Table of density, volume per atom and degree of spin polarisation near the Fermi level for crystals that contain cobalt

For 11 crystals that contain cobalt, the density, volume per atom and degree of spin polarisation near the Fermi level were calculated with r2SCAN+rVV10 in VASP. The results follow.

\begin{tabular}{lrrrr}
\hline
crystal & structure & density (g/cm³) & volume per atom (Å³) & degree of spin polarisation (\%) \\
\hline
KCoF3 & cubic perovskite & 4.0 & 12.962 & 100.00 \\
CoH2O2 & P-3m1 & 4.1 & 7.608 & 100.00 \\
CoO & rock salt & 6.7 & 9.245 & 99.25 \\
FeCoB2 & P2\_1/m & 7.3 & 7.759 & 55.30 \\
MnCo3 & Cu3Au type & 8.3 & 11.596 & 60.04 \\
FeCoNi2 & Heusler & 8.7 & 11.137 & 67.47 \\
MnFeCo3Ni3 & P4mm & 8.7 & 11.080 & 49.72 \\
FeCo2Ni & C2/m & 8.9 & 10.885 & 66.31 \\
CoCu & WC type & 9.1 & 11.158 & 45.29 \\
FeCo3Ni3Pt & P4mm & 11.0 & 11.373 & 67.02 \\
NbCo2Pt & P4/mmm & 12.8 & 13.200 & 43.06 \\
\hline
\end{tabular}

A higher degree of spin polarisation near the Fermi level generally goes with a lower density. An exception is FeCo3Ni3Pt. With a higher degree of spin polarisation near the Fermi level than MnFeCo3Ni3 (67.02 % and 49.72 %), it has the higher density (11.0 g/cm³ and 8.7 g/cm³).